### Calculated mean nearest-neighbour distance and density across crystals of space group C2/m that contain copper

Calculations with PET-OMAD-S in UPET supply the mean nearest-neighbour distance and density of 15 crystals of space group C2/m that contain copper, which the following table sets side by side. Unlike the other columns, the mean atomic mass needs no calculation beyond the formula itself.

```
crystal	mean nearest-neighbour distance (Å)	mean atomic mass (u)	density (g/cm³)
Cu3AuSn4	2.59	107.81	9.271
Be3Cu	2.22	22.65	4.351
ZnCuS2	2.31	48.26	4.976
Cu2H	1.88	42.70	8.459
Cu5Pt	2.51	85.47	11.779
LiCuO2	1.90	25.62	4.580
CsRbCu2S4	2.48	59.21	3.035
Zr2Cu	2.63	82.00	7.261
Al6Cu	2.74	32.21	3.489
NaCuO2	1.97	29.63	4.234
InCuTe2	2.82	108.39	7.527
Cu3BiSe4	2.49	89.44	7.541
KCuO2	2.04	33.66	3.821
InCu3Rh2O6	1.89	50.61	6.891
Hf4CuAu	2.86	162.41	14.140
```

Hf4CuAu has the largest mean nearest-neighbour distance in the table, 2.86 Å, while Cu2H has the smallest, 1.88 Å. Crystals with a larger mean nearest-neighbour distance mostly have a higher mean atomic mass as well. With a mean nearest-neighbour distance of 2.22 Å, Be3Cu outranks Cu2H at 1.88 Å. Its mean atomic mass, however, comes out lower: 22.65 u for Be3Cu against 42.70 u for Cu2H.